The Young's modulus, Debye temperature and maximum zone-centre phonon frequency without LO shift of crystals that contain lead from calculation

Below are the Young's modulus, Debye temperature and maximum zone-centre phonon frequency without LO shift of 14 crystals that contain lead, obtained from MACE-MPA-0 calculations in MACE 0.3.16. The mean atomic mass is not a calculated result but follows directly from the chemical formula.

| crystal | mean atomic mass (u) | Young's modulus (GPa) | elastic Debye temperature (K) | max. phonon at Γ, no LO shift (cm⁻¹) |
|---|---|---|---|---|
| Ge3PbO8 (C2/m) | 46.09 | 239.76 | 548.5 | 705 |
| BaZr2PbO6 (P4/mmm) | 62.30 | 198.18 | 450.5 | 725 |
| Sr2ZrPbO6 (Fm-3m) | 56.97 | 170.71 | 436.7 | 764 |
| MgMoPb2O6 (Fm-3m) | 63.06 | 150.72 | 378.7 | 778 |
| ZrHfPb2O6 (R3m) | 78.01 | 149.26 | 347.4 | 755 |
| TiPbSeO2 (P4/mmm) | 73.21 | 128.97 | 341.1 | 340 |
| ZrPb2O6 (P-3m1) | 66.85 | 118.94 | 328.2 | 473 |
| Ba3Nb2PbO9 (P-3m1) | 63.27 | 115.94 | 347.0 | 752 |
| Ca3PbO (Pm-3m) | 68.69 | 96.23 | 330.1 | 250 |
| Pb6Te5Se (P-3m1) | 163.35 | 52.87 | 165.4 | 148 |
| Sn4Pb2Se5S (Cm) | 109.68 | 50.90 | 189.7 | 184 |
| In2PbO4 (Cc) | 71.55 | 37.82 | 190.3 | 596 |
| La2MgPb (P6_3/mmc) | 127.33 | 32.89 | 142.8 | 206 |
| Ag2PbTe3 (Cc) | 134.29 | 12.16 | 84.4 | 135 |

Among these crystals, the Debye temperature is highest for Ge3PbO8 (548.5 K) and lowest for Ag2PbTe3 (84.4 K). Crystals with a higher Young's modulus tend to have a higher Debye temperature as well. One departure from this trend concerns Pb6Te5Se and In2PbO4. Although the Young's modulus of Pb6Te5Se is higher (52.87 GPa versus 37.82 GPa), its Debye temperature is lower (165.4 K versus 190.3 K). A mean Debye temperature of 369.9 K is found for the 10 crystals that contain oxygen, compared with 145.6 K for all others.